# Summary of bulk modulus, shear modulus and density for crystals that contain silver

Listed below are 12 crystals that contain silver together with their bulk modulus, shear modulus and density. Each value comes from a calculation with PET-MAD-S 1.6 in UPET.

| crystal | structure | bulk modulus (GPa) | shear modulus (GPa) | density (g/cm³) |
|---|---|---|---|---|
| ZnAg3Pt4 | I4/mmm | 161 | 48.62 | 15.44 |
| Ag3Au2Pd3 | P4mm | 121 | 36.26 | 13.05 |
| InCuAgAu | P4/mmm | 96 | 19.41 | 11.84 |
| AgPd3 | Cu3Au type | 148 | 43.28 | 11.42 |
| AgMo3 | P2/m | 197 | 76.13 | 10.27 |
| In3Cd2Ag3 | P-6m2 | 60 | 15.41 | 8.92 |
| GaAgO2 | R-3m | 150 | 46.74 | 7.26 |
| Ba2Ag2BiSb | P-3m1 | 38 | 26.30 | 6.99 |
| LuAgS2 | R-3m | 85 | 15.78 | 6.96 |
| Cs4Ag2BiSb | Amm2 | 15 | 5.98 | 5.21 |
| CuAg3Br4 | P-43m | 35 | 3.45 | 5.20 |
| AlGaAg2S4 | Aem2 | 59 | 11.05 | 4.23 |

The shear modulus ranges from 3.45 GPa for CuAg3Br4 to 76.13 GPa for AgMo3. The shear modulus and the bulk modulus mostly move in the same direction. A crystal with a higher shear modulus usually also has a higher bulk modulus. Comparing Ba2Ag2BiSb with In3Cd2Ag3 shows an exception. The shear modulus of Ba2Ag2BiSb is higher (26.30 GPa against 15.41 GPa), while its bulk modulus is lower (38 GPa against 60 GPa).